The following entries cover 7 crystals of space group C2/m. Their degree of spin polarisation near the Fermi level and density are calculated values, obtained with PBE in VASP 6.6.1.

```
crystal    degree of spin polarisation (%)  density (g/cm³)
HfRuPb2O6                            97.82             9.83
Fe4Ni3Pt                             47.55            10.28
Fe4Ni3                               55.06             8.30
CoNi3Pt2                             70.35            13.59
FeNi3                                73.47             8.67
Co2RhRu                              13.78            10.67
CoPt                                 66.08            15.62
```

Across the table, the density does not follow the degree of spin polarisation near the Fermi level in any evident way.